Table of mean nearest-neighbour distance and maximum zone-centre phonon frequency without LO shift for crystals that contain nitrogen

Calculations with PW91 in VASP supply the mean nearest-neighbour distance and maximum zone-centre phonon frequency without LO shift of the 10 crystals that contain nitrogen shown below. It should be understood that the mean atomic mass follows from the formula and is not a calculated result.

| crystal | structure | mean nearest-neighbour distance (Å) | max. phonon at Γ, no LO shift (cm⁻¹) | mean atomic mass (u) |
|---|---|---|---|---|
| GaN | wurtzite | 1.967 | 656.2 | 42 |
| GaN | zinc blende | 1.969 | 515.8 | 42 |
| NbN | zinc blende | 2.063 | 417.2 | 53 |
| TaN | zinc blende | 2.063 | 390.2 | 97 |
| TiN | rock salt | 2.125 | 505.1 | 31 |
| ScAlN2 | P4/mmm | 2.165 | 619.3 | 25 |
| ZrW3N4 | Pm-3m | 2.207 | 491.9 | 87 |
| TaN | rock salt | 2.213 | 376.0 | 97 |
| HfN | rock salt | 2.269 | 486.3 | 96 |
| ZrN | rock salt | 2.299 | 477.1 | 53 |

The maximum zone-centre phonon frequency without LO shift ranges from 376.0 cm⁻¹ for TaN (rock salt) to 656.2 cm⁻¹ for GaN (wurtzite). As a rule, the maximum zone-centre phonon frequency without LO shift and the mean atomic mass move in opposite directions in this table, although individual crystals may depart from this. An exception is found in HfN and NbN. The maximum zone-centre phonon frequency without LO shift of HfN is higher (486.3 cm⁻¹ against 417.2 cm⁻¹), but its mean atomic mass, at 96 u, is higher than that of NbN, at 53 u. As one element moves down its group, the maximum zone-centre phonon frequency without LO shift varies without a consistent direction: TiN 505.1 cm⁻¹, ZrN 477.1 cm⁻¹, HfN 486.3 cm⁻¹. HfN and ZrN have nearly the same maximum zone-centre phonon frequency without LO shift (486.3 cm⁻¹ and 477.1 cm⁻¹) but clearly different values of mean atomic mass (96 u and 53 u).